The table lists minimum optical phonon frequency, band gap and maximum zone-centre phonon frequency without LO shift for 10 crystals of space group P6_3mc that contain sulfur. All values were calculated with PBEsol in GPAW.

```json
[
  {"crystal": "Li6ZnS4", "min. optical phonon at Γ (cm⁻¹)": 82, "band gap (eV)": 2.9, "max. phonon at Γ, no LO shift (cm⁻¹)": 462.55},
  {"crystal": "ZnBeS2", "min. optical phonon at Γ (cm⁻¹)": 64, "band gap (eV)": 2.7, "max. phonon at Γ, no LO shift (cm⁻¹)": 619.84},
  {"crystal": "ZnS", "min. optical phonon at Γ (cm⁻¹)": 55, "band gap (eV)": 2.1, "max. phonon at Γ, no LO shift (cm⁻¹)": 339.81},
  {"crystal": "Mg2SeS", "min. optical phonon at Γ (cm⁻¹)": 42, "band gap (eV)": 2.7, "max. phonon at Γ, no LO shift (cm⁻¹)": 383.20},
  {"crystal": "Zn2TeS", "min. optical phonon at Γ (cm⁻¹)": 34, "band gap (eV)": 0.3, "max. phonon at Γ, no LO shift (cm⁻¹)": 324.31},
  {"crystal": "MgHgS2", "min. optical phonon at Γ (cm⁻¹)": 23, "band gap (eV)": 0.8, "max. phonon at Γ, no LO shift (cm⁻¹)": 373.73},
  {"crystal": "HgS", "min. optical phonon at Γ (cm⁻¹)": 22, "band gap (eV)": 0.0, "max. phonon at Γ, no LO shift (cm⁻¹)": 285.40},
  {"crystal": "Hg2SeS", "min. optical phonon at Γ (cm⁻¹)": 18, "band gap (eV)": 0.0, "max. phonon at Γ, no LO shift (cm⁻¹)": 256.11},
  {"crystal": "Hg2TeS", "min. optical phonon at Γ (cm⁻¹)": 15, "band gap (eV)": 0.0, "max. phonon at Γ, no LO shift (cm⁻¹)": 255.54},
  {"crystal": "ZnPbS2", "min. optical phonon at Γ (cm⁻¹)": -26, "band gap (eV)": 0.6, "max. phonon at Γ, no LO shift (cm⁻¹)": 314.29}
]
```

Split the table by whether the crystals contain mercury. The 4 that do have a mean band gap of 0.2 eV. The others have a mean of 1.9 eV. A higher maximum zone-centre phonon frequency without LO shift mostly goes with a larger band gap. Compare ZnBeS2 and Li6ZnS4. For ZnBeS2, the maximum zone-centre phonon frequency without LO shift is 619.84 cm⁻¹, for Li6ZnS4 it is 462.55 cm⁻¹. So the maximum zone-centre phonon frequency without LO shift of ZnBeS2 is higher. But the band gap of ZnBeS2, 2.7 eV, is smaller than that of Li6ZnS4, 2.9 eV.

Phonon frequencies follow. By convention, imaginary frequencies appear with a negative sign. A structure with an imaginary frequency is not stable in this form.